Here we look at 7 crystals of space group Cmmm. Their density, density of states near the Fermi level and volume per atom were calculated in VASP with PBE+rVV10L, and the table below shows the results. The mean atomic mass is included for comparison. It follows from the formula rather than from any calculation.

\begin{tabular}{lrrrr}
\hline
crystal & density (g/cm³) & DOS within 0.2 eV of the Fermi level (states/eV per atom) & volume per atom (Å³) & mean atomic mass (u) \\
\hline
V3Mn & 6.9 & 0.967 & 12.53 & 51.94 \\
NbAg & 9.5 & 0.778 & 17.48 & 100.39 \\
TiSi & 4.3 & 0.591 & 14.51 & 37.98 \\
HfTa & 15.1 & 1.668 & 19.80 & 179.72 \\
ZrHf & 10.0 & 1.603 & 22.34 & 134.86 \\
HfTi & 9.6 & 1.898 & 19.64 & 113.18 \\
ScHf & 8.1 & 1.952 & 22.87 & 111.72 \\
\hline
\end{tabular}

Crystals with a higher density of states near the Fermi level tend to have a larger volume per atom as well. Not every pair follows the trend. Compare HfTi and ZrHf: the density of states near the Fermi level is 1.898 states/eV per atom for HfTi and 1.603 states/eV per atom for ZrHf, while the volume per atom is 19.64 Å³ and 22.34 Å³, so here the volume per atom is smaller for the crystal whose density of states near the Fermi level is higher. Grouping the crystals gives the following means for the volume per atom: 21.16 Å³ for the 4 that contain hafnium, and 14.84 Å³ for the remainder. The volume per atom is largest for ScHf, at 22.87 Å³, and smallest for V3Mn, at 12.53 Å³.